# Calculated distance to the site's neighbours and density of states near the Fermi level for point defects in crystals that contain scandium

We calculated the distance to the site's neighbours and density of states near the Fermi level of 13 point defects in crystals that contain scandium. The method was PBEsol. The program was VASP. The results are collected in the table below.

| crystal | crystal structure | defect | mean distance to neighbours (Å) | DOS within 0.4 eV of the Fermi level (states/eV per atom) |
|---|---|---|---|---|
| Sc3Te3N | P-62m | C-doped, cell of 28 atoms | 2.03 | 0.22 |
| ScTi3N4 | Cmmm | 12.5% C | 2.13 | 0.34 |
| Sc8CN3 | R-3m | Ta-doped, cell of 24 atoms | 2.14 | 0.67 |
| ScN | rock salt | Sb-doped, cell of 32 atoms | 2.20 | 0.17 |
| Sc4Co7Ge6 | Im-3m | 16.7% Si | 2.35 | 0.61 |
| ScFe2 | P6_3/mmc | 4.17% Cu | 2.48 | 0.97 |
| MgScB4 | Pmmm | Li-doped, cell of 24 atoms | 2.49 | 0.19 |
| ScS | Immm | 6.25% Zr, −0.75% biaxial strain in the (110) plane | 2.60 | 0.50 |
| Sc2AlSi2 | P4/mbm | Ge-doped, cell of 30 atoms | 2.64 | 0.43 |
| ScRu | CsCl type | Hf-doped, cell of 32 atoms | 2.72 | 0.82 |
| Sc2Al | P6_3/mmc | Si-doped, cell of 36 atoms | 3.01 | 1.13 |
| Mg2ScTa | Pmm2 | 12.5% Nb | 3.05 | 0.95 |
| Sc3In | Cu3Au type | Sn-doped, cell of 32 atoms | 3.14 | 1.44 |

The density of states near the Fermi level and the distance to the site's neighbours tend to move together. Where the density of states near the Fermi level is higher, the distance to the site's neighbours is usually larger too. A few crystals may not follow this. Be careful with this trend. For Ta-doped Sc8CN3, the density of states near the Fermi level is 0.67 states/eV per atom and the distance to the site's neighbours is 2.14 Å. For Li-doped MgScB4, the density of states near the Fermi level is 0.19 states/eV per atom and the distance to the site's neighbours is 2.49 Å. Here the higher density of states near the Fermi level comes with a distance to the site's neighbours that is smaller.

Let us start with the density of states near the Fermi level. Sn-doped Sc3In has the highest density of states near the Fermi level in the table, at 1.44 states/eV per atom. Sb-doped ScN has the lowest, at 0.17 states/eV per atom. Take the 4 crystals that contain nitrogen. Their density of states near the Fermi level averages 0.35 states/eV per atom. The other crystals average 0.78 states/eV per atom.